# Table: transverse speed of sound and shear modulus of crystals that contain cadmium

The table lists 13 crystals that contain cadmium together with their transverse speed of sound and shear modulus. All values were calculated with PET-MAD-S 1.6 in UPET.

\begin{tabular}{lrr}
\hline
crystal & transverse speed of sound (km/s) & shear modulus (GPa) \\
\hline
CdPbSe2 (Pmn2\_1) & 1.234 & 10.7 \\
MgCdHg2Te4 (Pmm2) & 1.329 & 11.0 \\
Cd4HgTe4S (Imm2) & 1.470 & 12.9 \\
Cd6Te5Se (Cm) & 1.519 & 13.0 \\
Cd2HgSeS2 (Cm) & 1.547 & 14.1 \\
CdTe (P6\_422) & 1.614 & 16.6 \\
LaCdHg2 (Heusler) & 1.291 & 18.2 \\
Zn3Cd3Te4SeS (Pm) & 1.843 & 18.7 \\
Zn3CdSeS3 (Cm) & 2.381 & 26.2 \\
Mg2CdAg3 (P-3m1) & 1.889 & 26.3 \\
Cd4Ge3SnAs8 (C2) & 2.231 & 27.5 \\
CdGeAs2 (I-42d) & 2.321 & 29.6 \\
ScCd (CsCl type) & 2.439 & 35.3 \\
\hline
\end{tabular}

The highest shear modulus in this set belongs to ScCd, and the lowest shear modulus belongs to CdPbSe2. Their values are 35.3 GPa and 10.7 GPa. The shear modulus and the transverse speed of sound tend to move together. A crystal with a higher shear modulus usually has a higher transverse speed of sound as well. The tendency does not hold everywhere. Take LaCdHg2 and Cd6Te5Se. The shear modulus of LaCdHg2 is 18.2 GPa and that of Cd6Te5Se is 13.0 GPa, so LaCdHg2 has the higher shear modulus. Even so, the transverse speed of sound of LaCdHg2 is lower than that of Cd6Te5Se, 1.291 km/s compared with 1.519 km/s.